## Entropy at 298 K, formation energy and Grüneisen parameter in a set of crystals with the rock-salt structure

For 11 crystals with the rock-salt structure, the table gives the entropy at 298 K, formation energy and Grüneisen parameter. These values come from calculations with PBEsol, carried out in Quantum ESPRESSO.

```
crystal  entropy at 298 K (J/(K·mol of atoms))  formation energy (eV/atom)  Grüneisen parameter at 300 K
AgCl                                      47.4                      -0.424                         2.269
NiH                                       16.5                      -0.140                         2.186
LiI                                       41.6                      -1.392                         2.064
InTe                                      49.4                      -0.297                         2.033
CdO                                       28.7                      -1.059                         1.974
VC                                        14.5                      -0.534                         1.922
YN                                        20.9                      -1.884                         1.767
ScN                                       14.9                      -2.122                         1.743
LiF                                       17.9                      -2.968                         1.697
KBr                                       48.1                      -1.862                         1.582
CaSe                                      34.8                      -2.049                         1.474
```

On the whole, crystals with a larger Grüneisen parameter also have a higher formation energy, though the pattern is not without exceptions. One exception is LiI compared with VC. Although the Grüneisen parameter of LiI is larger, at 2.064 against 1.922, its formation energy of -1.392 eV/atom is lower than the -0.534 eV/atom of VC. A second exception concerns ScN and KBr. ScN has the larger Grüneisen parameter, 1.743 against 1.582, yet its formation energy is lower than that of KBr, -2.122 eV/atom against -1.862 eV/atom. No crystal in the table exceeds NiH in formation energy, which reaches -0.140 eV/atom there, and none falls below LiF, at -2.968 eV/atom.